For 18 crystals that contain oxygen, the density, transverse speed of sound, longitudinal speed of sound and shear modulus were calculated with SevenNet-0 using SevenNet, and the results are collected in the following table.

```
crystal       structure  density (g/cm³)  transverse speed of sound (km/s)  longitudinal speed of sound (km/s)  shear modulus (GPa)
HfGeO4             Cmmm              7.8                              3.69                               6.686               106.18
MgAl2Ga2CdO8       Imm2              5.0                              3.50                               7.032                61.31
ZrGeO4           P4/nbm              5.9                              3.46                               7.347                70.28
Ba3Nb2SnO9        P-3m1              6.5                              3.26                               5.723                69.29
LaTaSi2O8         I-4m2              5.8                              3.23                               6.738                60.46
ZrNb3O8            P2/m              5.5                              3.22                               7.142                56.70
Nb2SnO6           P-3m1              6.2                              3.15                               6.033                61.50
LiGaSn2O6            R3              6.0                              3.01                               5.849                54.10
Cr3FeCo2O8         R-3m              5.0                              3.00                               6.665                44.50
Li2CoGeO4          P2/m              4.7                              2.96                               5.914                41.23
CuSi2SnO6          C2/c              4.2                              2.93                               5.340                36.10
Mg2Zn2CdO5         Imm2              4.7                              2.81                               5.918                36.96
MgHf2ZnO6            R3              7.6                              2.69                               5.433                55.49
La8TeSe2SO8        C2/m              6.1                              2.50                               4.615                38.11
MgZn3Cd2O6           Cm              5.4                              2.41                               5.375                31.69
SrMgO4           P2_1/c              3.9                              2.39                               5.136                22.56
Nb4S5O5             P-1              3.2                              1.90                               4.025                11.45
BaSrO4             C2/m              4.0                              1.68                               4.000                11.23
```

The density and the shear modulus tend to rise together: most crystals with a higher density also have a higher shear modulus. Not every pair follows this rule. With 6.1 g/cm³ against 5.0 g/cm³, La8TeSe2SO8 has a higher density than MgAl2Ga2CdO8, but its shear modulus is lower: 38.11 GPa compared with 61.31 GPa. Likewise, MgHf2ZnO6 has a higher density than ZrGeO4 (7.6 g/cm³ and 5.9 g/cm³, respectively), and yet its shear modulus is lower, with 55.49 GPa compared with 70.28 GPa. In this set, HfGeO4 stands at the top in density, with 7.8 g/cm³, and Nb4S5O5 at the bottom, with 3.2 g/cm³.